The following table reports calculated values of the density of states near the Fermi level and volume per atom for 13 crystals of space group P3m1 that contain tin, obtained at the PBEsol level in VASP 6.6.1.

```
crystal	DOS within 0.2 eV of the Fermi level (states/eV per atom)	volume per atom (Å³)
SiSn2Pb5	0.3	36.483
HgSnPbSe3	0.2	25.789
CdHgSn2S4	0.2	25.701
ZrHfSnS6	0.4	20.890
CuPdSnBi	0.4	20.301
PdPtSnSb	0.4	20.089
Si3Ge3SnC	0.1	19.796
CuAuPdSn	0.4	18.242
MnSnAsN	0.5	17.752
Ni2AgSn2	0.4	16.638
Nb2CoCuSn2	0.8	16.422
Ta4PtSnC4	0.6	15.577
Ti2Si3Sn2C3	0.6	15.171
```

Of the crystals in the table, SiSn2Pb5 has the largest volume per atom, at 36.483 Å³, while Ti2Si3Sn2C3 has the smallest, at 15.171 Å³. The data suggest that the density of states near the Fermi level is generally lower in crystals whose volume per atom is larger. A counterexample is provided by SiSn2Pb5, whose volume per atom is larger than that of Si3Ge3SnC (36.483 Å³ against 19.796 Å³) while its density of states near the Fermi level is higher (0.3 states/eV per atom against 0.1 states/eV per atom). A similar volume per atom does not guarantee a similar density of states near the Fermi level: Ni2AgSn2 and Nb2CoCuSn2, with 16.638 Å³ and 16.422 Å³, have densities of states near the Fermi level of 0.4 states/eV per atom and 0.8 states/eV per atom.